# Volume per atom and density for crystals of space group C2

For 10 crystals of space group C2 I ran WC calculations in SIESTA 5.4.2. The table shows the resulting volume per atom and density.

```json
[
  {"crystal": "Ti4Si7Ge", "volume per atom (Å³)": 14.15, "density (g/cm³)": 4.506},
  {"crystal": "Ga4Ag2As2SeS3", "volume per atom (Å³)": 22.61, "density (g/cm³)": 5.015},
  {"crystal": "SiO2", "volume per atom (Å³)": 17.01, "density (g/cm³)": 1.955},
  {"crystal": "GeSn3Se8", "volume per atom (Å³)": 30.11, "density (g/cm³)": 4.874},
  {"crystal": "Ti3Se2O4", "volume per atom (Å³)": 24.41, "density (g/cm³)": 2.763},
  {"crystal": "MgSc4HfIn2O12", "volume per atom (Å³)": 14.10, "density (g/cm³)": 4.735},
  {"crystal": "Li2TaNbO6", "volume per atom (Å³)": 11.92, "density (g/cm³)": 5.346},
  {"crystal": "TiGe2O6", "volume per atom (Å³)": 14.47, "density (g/cm³)": 3.685},
  {"crystal": "In2Cu2Se3S", "volume per atom (Å³)": 23.80, "density (g/cm³)": 5.457},
  {"crystal": "MgScZr6Si8", "volume per atom (Å³)": 17.50, "density (g/cm³)": 4.990}
]
```

GeSn3Se8 has the largest volume per atom in the table at 30.11 Å³, and Li2TaNbO6 has the smallest volume per atom at 11.92 Å³. In this set, the volume per atom and the density don't seem to be connected in any obvious way. For reference, I used density = mean atomic mass / volume per atom, with mass in u and volume in Å³, and a factor of 1.6605 to convert to g/cm³. I get a mean volume per atom of 25.23 Å³ for the 4 crystals that contain selenium and 14.86 Å³ for all others.